Listed are 6 crystals that contain aluminium with their band gap and refractive index, as calculated with EV93 in VASP. All structures had been relaxed with PBEsol before these calculations. Unlike the other columns, the mean atomic mass comes from the formula alone.

| crystal | structure | mean atomic mass (u) | band gap (eV) | long-wavelength refractive index |
|---|---|---|---|---|
| Na2AlH4ClO4 | P4/nmm | 14.7 | 5.38 | 1.507 |
| NaMg2AlSe4 | I-42m | 51.8 | 3.30 | 2.067 |
| LiMg2AlSe4 | I-42m | 49.8 | 3.64 | 2.098 |
| NaAlSe2 | I-42d | 52.0 | 3.34 | 2.100 |
| Mg2AlAgSe4 | I-42m | 62.4 | 2.51 | 2.258 |
| NaAl2AgSe4 | I-4 | 62.6 | 2.32 | 2.287 |

Of the crystals listed, NaAl2AgSe4 has the highest refractive index (2.287) and Na2AlH4ClO4 the lowest refractive index (1.507). Crystals with a higher mean atomic mass mostly have a higher refractive index. One exception is NaMg2AlSe4 compared with LiMg2AlSe4: its mean atomic mass is higher (51.8 u against 49.8 u), but its refractive index is lower (2.067 against 2.098).

Calculations of this kind do not show whether all of these crystals can be made, and some exist only on paper.